Here we collect calculated values of the change in volume per atom, maximum gap near the Fermi level, maximum atomic spin moment and distance to the site's neighbours for 11 point defects in crystals that contain oxygen. Every value comes from PBEsol calculations run in VASP.

| crystal | crystal structure | defect | change in volume (%) | max. gap near the Fermi level (eV) | max. spin moment of an atom (μB) | mean distance to neighbours (Å) |
|---|---|---|---|---|---|---|
| In2Si2O7 | C2/m | 7.14% N | 0.9 | 1.272 | 0.49 | 1.675 |
| Zr2HfTiO8 | P-42m | La-doped, cell of 24 atoms | 7.0 | 3.262 | 0.11 | 2.447 |
| KAlGeO4 | P31c | Bi-doped, cell of 42 atoms | 2.2 | 2.386 | 0.21 | 2.077 |
| ZnO | wurtzite | 5.56% N | -0.1 | 0.523 | 0.23 | 1.927 |
| Li3MnO2F2 | Cmmm | Ni-doped, cell of 32 atoms | -1.3 | 0.347 | 3.48 | 1.880 |
| MgZnSi2O6 | R3 | Ag-doped, cell of 40 atoms | 1.9 | 3.308 | 0.42 | 2.119 |
| HfSiO4 | I4_1/amd | 25% Na | 3.5 | 4.769 | 0.39 | 2.344 |
| SiO2 | P3_221 | Al-doped, cell of 27 atoms | 4.0 | 5.424 | 0.15 | 1.738 |
| MgO | rock salt | Cu-doped, cell of 54 atoms | 0.0 | 3.000 | 0.60 | 2.130 |
| LuBO3 | R-3c | 16.7% Zn | 2.8 | 4.410 | 0.15 | 1.819 |
| TiZnO3 | R3c | Bi-doped, cell of 40 atoms | 3.4 | 1.472 | 0.16 | 2.146 |

As a general trend, a crystal with a larger change in volume per atom tends to have a smaller maximum atomic spin moment. One case running against this is In2Si2O7 with 7.14% N, whose change in volume per atom (0.9 %) exceeds that of ZnO with 5.56% N (-0.1 %) while its maximum atomic spin moment (0.49 μB) is larger than that of ZnO with 5.56% N (0.23 μB). For the change in volume per atom, the extremes are La-doped Zr2HfTiO8 (7.0 %) and Ni-doped Li3MnO2F2 (-1.3 %), the former being the largest and the latter the smallest.